**Crystals of three elements: longitudinal speed of sound and elastic constant C12**

For this part of the report, 12 crystals of three elements were calculated with PBEsol in the unnamed plane-wave code, and their longitudinal speed of sound and elastic constant C12 are given in the table.

| crystal | longitudinal speed of sound (km/s) | C12 (GPa) |
|---|---|---|
| IrWGe2 (Heusler) | 4.648 | 155 |
| Ta2Al3C4 (P6_3/mmc) | 7.259 | 154 |
| Ac2ZnGe (Heusler) | 3.049 | 41 |
| Ti2PtMo (Heusler) | 5.639 | 129 |
| Ti2MoGe2 (P4/mbm) | 6.318 | 187 |
| Zr2TaSi2 (P4/mbm) | 6.304 | 88 |
| La2Ni2Sn (P4/mbm) | 3.903 | 59 |
| MgCdO2 (P-4m2) | 5.444 | 64 |
| Sr3Al2O6 (I4/mmm) | 6.843 | 140 |
| Al2AsP (R-3m) | 6.465 | 64 |
| Zn6Se5S (R3) | 4.504 | 51 |
| GaInTe2 (I4/mcm) | 2.877 | 13 |

Crystals with a higher elastic constant C12 tended to have a higher longitudinal speed of sound as well. IrWGe2 and Al2AsP went against this. With 155 GPa, IrWGe2 had a higher elastic constant C12 than Al2AsP, which had 64 GPa. Even so, the longitudinal speed of sound of IrWGe2, 4.648 km/s, was lower than that of Al2AsP, 6.465 km/s.